**Films that contain oxygen: surface energy and mean nearest-neighbour distance**

Using SevenNet with SevenNet-l3i5+D3(BJ), the surface energy and mean nearest-neighbour distance were calculated for 11 films that contain oxygen. The table below shows what came out.

```
crystal	crystal structure	film	surface energy (J/m²)	mean nearest-neighbour distance (Å)
HfTiO4(001)	P2_1	10.2 Å	2.7	1.9316
AlGaO3(10-11)	R-3	8.1 Å	2.0	1.8134
MgZnO2(11-20)	P3m1	4.9 Å	1.4	1.9257
NbInO4(001)	P2/c	5.2 Å	1.3	1.9274
SiGeO4(001)	P2_1/c	4.7 Å	1.2	1.6562
GeSnO4(100)	P-42_1m	9.3 Å	1.2	1.9131
Li2TaNbO6(11-20)	R-3	5.2 Å	1.1	1.8882
Zn3CdO4(11-20)	P3m1	5.0 Å	1.0	1.9524
MgGeO3(100)	C2/m	21.3 Å	1.0	1.8731
KSrCO3F(11-20)	P-6m2	7.8 Å	0.6	1.8338
RbTlO(100)	P4/nmm	7.6 Å	0.2	2.3723
```

Among these crystals, the surface energy is highest for HfTiO4(001), where it reaches 2.7 J/m². It is lowest for RbTlO(100), at 0.2 J/m². In this table, the surface energy and the mean nearest-neighbour distance do not seem to be related in any clear way.